**Crystals with the fluorite structure: entropy at 298 K, longitudinal speed of sound and Grüneisen parameter**

In the table, 13 crystals with the fluorite structure are given with their entropy at 298 K, longitudinal speed of sound and Grüneisen parameter, which were obtained from PBEsol calculations in VASP.

```
crystal,entropy at 298 K (J/(K·mol of atoms)),longitudinal speed of sound (km/s),Grüneisen parameter at 300 K
BaF2,31.8,4.384,1.698
PbF2,36.9,3.710,2.610
ScH2,9.4,8.147,0.991
PbCl2,45.3,3.302,2.780
BaCl2,40.8,3.735,1.751
BaH2,19.6,3.781,0.798
SrBr2,46.8,3.338,1.888
NbH2,11.3,6.667,1.198
CaCl2,35.3,5.013,2.090
CaH2,12.1,7.052,1.068
NiSi2,21.7,6.837,1.658
SrH2,16.1,4.862,0.997
PdGe2,39.4,3.995,1.882
```

Crystals with a higher longitudinal speed of sound tend to have a lower entropy at 298 K. An exception is found for CaCl2 and BaH2: the longitudinal speed of sound of CaCl2 is higher (5.013 km/s against 3.781 km/s), yet its entropy at 298 K is higher (35.3 J/(K·mol of atoms) against 19.6 J/(K·mol of atoms)). The mean longitudinal speed of sound is 6.102 km/s for the 5 crystals that contain hydrogen and 4.289 km/s for all others.